Listed here are 17 films that contain tellurium with their band gap, ionisation energy and electron affinity, calculated with HSEsol in VASP. Structural relaxation had been done with PBE before these calculations.

```
crystal	crystal structure	film	band gap (eV)	ionisation energy (eV)	electron affinity (eV)
InTe(100)	I4/mcm	4.3 Å	1.119	5.40	4.3
Na4MgTe2Cl2(100)	I4/mmm	5.9 Å	2.791	5.29	2.5
HgZnTe2(11-20)	P3m1	6.8 Å	2.097	5.90	3.8
ZnHg2Te3(010)	Imm2	13.8 Å	1.127	5.53	4.4
SnPbTeS(11-20)	R3m	11.0 Å	0.854	4.84	4.0
ZnTe(110)	zinc blende	8.7 Å	2.537	5.84	3.3
GeTe(11-20)	R3m	10.6 Å	0.966	5.24	4.3
NaAuTe(11-20)	P6_3/mmc	9.4 Å	2.769	5.82	3.1
CaHfTeO2(100)	I4mm	3.8 Å	2.420	4.87	2.4
Sb2Te2Se(010)	Cm	8.4 Å	1.392	5.38	4.0
Cd2TeSe(11-20)	P3m1	11.3 Å	1.936	6.06	4.1
ZnCdTe2(11-20)	P3m1	6.8 Å	2.635	6.05	3.4
MgTe(10-10)	NiAs type	7.3 Å	2.192	6.17	4.0
Cd2HgTe2Se(100)	I-4m2	9.2 Å	1.527	5.79	4.3
RbCuTe(100)	P4/nmm	11.8 Å	1.426	3.52	2.1
Mg4Te3Se(010)	Cm	11.3 Å	3.195	6.47	3.3
In2TeS(100)	Pmn2_1	6.4 Å	0.889	5.82	4.9
```

At 3.195 eV, the band gap of Mg4Te3Se(010) is the largest in the set. The band gap of SnPbTeS(11-20) is the smallest, at 0.854 eV. Where the electron affinity is larger, the band gap is usually smaller.

An exception is ZnCdTe2(11-20). Its electron affinity is larger than that of RbCuTe(100) (3.4 eV against 2.1 eV), but its band gap is larger: 2.635 eV against 1.426 eV. Crystals that contain magnesium (3 of them) have a mean band gap of 2.726 eV, compared with 1.692 eV for the others.